### Elemental crystals: density of states near the Fermi level, Fermi velocity and mean nearest-neighbour distance

This table holds density of states near the Fermi level, Fermi velocity and mean nearest-neighbour distance of 11 elemental crystals. None of it is measured. I calculated everything with SCAN in VASP 6.6.1.

```
crystal        DOS within 0.2 eV of the Fermi level (states/eV per atom)  mean Fermi velocity (×10⁵ m/s)  mean nearest-neighbour distance (Å)
Zn (hcp)                                                           0.173                           15.39                               2.5774
Cd (hcp)                                                           0.207                           14.10                               2.9636
Al (P6_3/mmc)                                                      0.384                           13.38                               2.8300
In (I4/mmm)                                                        0.391                           16.55                               3.2033
In (fcc)                                                           0.409                           15.59                               3.3113
Al (hcp)                                                           0.413                           15.22                               2.8000
In (hcp)                                                           0.453                           14.01                               3.2796
Co (bcc)                                                           0.846                            5.29                               2.4211
Ni (bcc)                                                           1.014                            4.18                               2.3848
Ti (fcc)                                                           1.583                            3.51                               2.8955
Sc (fcc)                                                           1.923                            2.76                               3.2735
```

The mean nearest-neighbour distance ranges from 2.3848 Å for Ni to 3.3113 Å for In (fcc). The mean nearest-neighbour distance and the Fermi velocity show no clear connection here. In (hcp) and Sc have nearly the same mean nearest-neighbour distance, 3.2796 Å and 3.2735 Å, but clearly different Fermi velocities: 14.01 ×10⁵ m/s and 2.76 ×10⁵ m/s.